Computed values: density and formation energy of crystals of space group I-42d

The table below lists the density and formation energy of 7 crystals of space group I-42d, all calculated with PET-MAD-S 1.6 in UPET.

```
crystal	density (g/cm³)	formation energy (eV/atom)
MgSiAs2	3.6	-0.4103
LiGaTe2	4.6	-0.7634
AlCuSe2	4.8	-0.7569
AgBSe2	6.0	-0.1448
TlCuTe2	6.9	-0.1954
SiPbC2	7.8	0.6330
SnPb3	9.8	0.0868
```

Looking down the column, SnPb3 has the highest density in the table (9.8 g/cm³), while MgSiAs2 has the lowest (3.6 g/cm³). Next, compare density and formation energy. In this table, a higher density usually goes along with a higher formation energy. Exceptions do occur, such as LiGaTe2 compared with MgSiAs2. With 4.6 g/cm³ against 3.6 g/cm³, LiGaTe2 has the higher density, but its formation energy (-0.7634 eV/atom) is lower than that of MgSiAs2 (-0.4103 eV/atom).